Listed below are 6 crystals that contain sodium with their volume per atom and effective electron mass. All values were computed with optB88-vdW using VASP.

| crystal | volume per atom (Å³) | electron mass (mₑ) |
|---|---|---|
| NaLiNb2O6 (R3) | 11.72 | 1.6 |
| NaLaTi2O6 (P4/mmm) | 11.84 | 0.7 |
| NaLaHf2O6 (P4/mmm) | 13.72 | 1.4 |
| Na2O (antifluorite) | 14.09 | 0.3 |
| K3NaTe2O8 (P-3m1) | 17.43 | 0.6 |
| NaGa2AgTe4 (I-4) | 32.96 | 0.1 |

Of the crystals listed, NaGa2AgTe4 has the largest volume per atom (32.96 Å³) and NaLiNb2O6 the smallest (11.72 Å³). Crystals with a larger effective electron mass tend to have a smaller volume per atom. An exception is NaLaHf2O6: its effective electron mass is larger than that of NaLaTi2O6 (1.4 mₑ against 0.7 mₑ), yet its volume per atom is larger (13.72 Å³ against 11.84 Å³).